## Comparison of maximum atomic spin moment, change in volume per atom and distance to the site's neighbours across palladium-doped crystals

Each row gives the calculated maximum atomic spin moment, change in volume per atom and distance to the site's neighbours for one of 8 palladium-doped crystals. The calculations used HSE06, run in the unnamed code.

```
crystal	crystal structure	defect	max. spin moment of an atom (μB)	change in volume (%)	mean distance to neighbours (Å)
CuPN2	I-42d	Pd-doped, cell of 64 atoms	0.7	0.762	2.20
Si3N4	P6_3/m	Pd-doped, cell of 42 atoms	0.7	1.511	1.97
MgO	rock salt	Pd-doped, cell of 54 atoms	1.4	1.101	2.20
MnPt3	Cu3Au type	Pd-doped, cell of 32 atoms	4.4	0.007	2.77
Ta2O5	Cmmm	Pd-doped, cell of 28 atoms	0.4	-0.735	1.95
SiO2	P4_12_12	Pd-doped, cell of 24 atoms	0.7	2.376	1.89
AlCuO2	P6_3/mmc	Pd-doped, cell of 32 atoms	0.4	0.609	1.99
VPt3	I4/mmm	Pd-doped, cell of 32 atoms	1.9	-0.242	2.76
```

Pd-doped MnPt3 and Pd-doped VPt3 have nearly the same distance to the site's neighbours, 2.77 Å and 2.76 Å, but clearly different maximum atomic spin moments, 4.4 μB and 1.9 μB. Crystals with a larger distance to the site's neighbours tend to have a larger maximum atomic spin moment as well. Pd-doped AlCuO2 and Pd-doped SiO2 depart from this. Pd-doped AlCuO2 has the larger distance to the site's neighbours (1.99 Å against 1.89 Å), yet its maximum atomic spin moment is smaller (0.4 μB against 0.7 μB). Crystals that contain oxygen, 4 in number, show a mean maximum atomic spin moment of 0.7 μB, while the others show 1.9 μB.